### Density of states near the Fermi level and Fermi velocity of crystals with the rock-salt structure

The table below lists the density of states near the Fermi level and Fermi velocity of 17 crystals with the rock-salt structure, all calculated with PBEsol in Elk 10.4.9. We did not relax the structures with the same method: that step had already been done with PBE.

```
crystal	DOS within 0.2 eV of the Fermi level (states/eV per atom)	mean Fermi velocity (×10⁵ m/s)
TiS	1.031	5.334
LuBi	0.152	7.002
SnSb	0.474	13.109
InSe	0.518	8.168
MoN	0.850	6.023
SiC	0.152	5.075
LaS	0.578	6.903
LaSe	0.634	6.512
TiN	0.423	7.056
SnP	0.324	13.878
VC	0.564	4.677
GaAs	0.575	9.420
TiC	0.153	5.618
InAs	0.606	8.182
AlAs	0.419	7.434
ScSb	0.187	6.524
SnC	0.446	6.750
```

The series AlAs 0.419 states/eV per atom, GaAs 0.575 states/eV per atom, InAs 0.606 states/eV per atom differs in one element only, taken from successive rows of one group. The density of states near the Fermi level rises at every step. If we sort the crystals by Fermi velocity, their density of states near the Fermi level follows no clear pattern. Take LuBi and LaS: their Fermi velocities (7.002 ×10⁵ m/s and 6.903 ×10⁵ m/s) are close, while their densities of states near the Fermi level (0.152 states/eV per atom and 0.578 states/eV per atom) are clearly apart.